Let us work through a set of 8 point defects in crystals that contain nitrogen. Their maximum atomic spin moment, change in volume per atom, gap between filled and empty levels and distance to the site's neighbours were calculated with VASP at the PBEsol level and are listed below.

```json
[
  {"crystal": "GaNO4", "crystal structure": "I-4", "defect": "Ge-doped, cell of 24 atoms", "max. spin moment of an atom (μB)": 0.38, "change in volume (%)": 0.3, "gap between filled and empty levels (eV)": 0.97, "mean distance to neighbours (Å)": 1.800},
  {"crystal": "Al5Ga3N8", "crystal structure": "P3m1", "defect": "4.17% C", "max. spin moment of an atom (μB)": 0.27, "change in volume (%)": 0.8, "gap between filled and empty levels (eV)": 0.00, "mean distance to neighbours (Å)": 1.960},
  {"crystal": "SiGeN2O", "crystal structure": "Cc", "defect": "25% Ga", "max. spin moment of an atom (μB)": 0.18, "change in volume (%)": 3.8, "gap between filled and empty levels (eV)": 0.00, "mean distance to neighbours (Å)": 1.873},
  {"crystal": "Si3Ge3N8", "crystal structure": "C2", "defect": "O-doped, cell of 28 atoms", "max. spin moment of an atom (μB)": 0.33, "change in volume (%)": 1.7, "gap between filled and empty levels (eV)": 0.03, "mean distance to neighbours (Å)": 1.925},
  {"crystal": "Si2GeN4", "crystal structure": "Cc", "defect": "Cr-doped, cell of 28 atoms", "max. spin moment of an atom (μB)": 1.75, "change in volume (%)": 0.2, "gap between filled and empty levels (eV)": 0.74, "mean distance to neighbours (Å)": 1.832},
  {"crystal": "YScIn2N4", "crystal structure": "R3m", "defect": "Ba-doped, cell of 32 atoms", "max. spin moment of an atom (μB)": 0.09, "change in volume (%)": 2.7, "gap between filled and empty levels (eV)": 0.00, "mean distance to neighbours (Å)": 2.550},
  {"crystal": "Si5GeN8", "crystal structure": "I-4", "defect": "6.25% C", "max. spin moment of an atom (μB)": 0.35, "change in volume (%)": 1.2, "gap between filled and empty levels (eV)": 0.75, "mean distance to neighbours (Å)": 1.835},
  {"crystal": "YGa3N4", "crystal structure": "P3m1", "defect": "6.25% Ge", "max. spin moment of an atom (μB)": 0.30, "change in volume (%)": 3.3, "gap between filled and empty levels (eV)": 0.00, "mean distance to neighbours (Å)": 2.487}
]
```

Compare Cr-doped Si2GeN4 and Si5GeN8 with 6.25% C. Their gap between filled and empty levels is nearly the same (0.74 eV and 0.75 eV), but their maximum atomic spin moment differs clearly: 1.75 μB against 0.35 μB. There is a clear tendency here: where the gap between filled and empty levels is larger, the maximum atomic spin moment is usually larger too. A departure from this is found for Ge-doped GaNO4 and Cr-doped Si2GeN4. Although the gap between filled and empty levels of Ge-doped GaNO4 is larger (0.97 eV versus 0.74 eV), its maximum atomic spin moment is smaller (0.38 μB versus 1.75 μB).